**Films with (100) faces, calculated band gap, electron affinity, ionisation energy and surface energy**

Calculations with r2SCAN in GPAW gave band gap, electron affinity, ionisation energy and surface energy for 6 films with (100) faces, as tabulated below.

\begin{tabular}{lrrrrrr}
\hline
crystal & crystal structure & film & band gap (eV) & electron affinity (eV) & ionisation energy (eV) & surface energy (J/m²) \\
\hline
KMgBi(100) & P4/nmm & 12.2 Å & 0.843 & 2.83 & 3.67 & 0.4 \\
CdBiS2Br(100) & C2/m & 13.3 Å & 1.162 & 4.21 & 5.37 & 0.4 \\
AlIn2As3(100) & I-4m2 & 4.2 Å & 1.891 & 3.52 & 5.41 & 0.5 \\
Cd3Se2S(100) & Imm2 & 6.5 Å & 1.936 & 4.01 & 5.95 & 0.4 \\
HfTiO4(100) & Pmma & 5.8 Å & 2.726 & 4.05 & 6.78 & 1.0 \\
SiO2(100) & rutile & 4.2 Å & 5.633 & 3.65 & 9.29 & 1.3 \\
\hline
\end{tabular}

SiO2(100) has the largest band gap, 5.633 eV, and KMgBi(100) the smallest, 0.843 eV. Sorted by band gap, the crystals stand in exactly the same order as sorted by ionisation energy.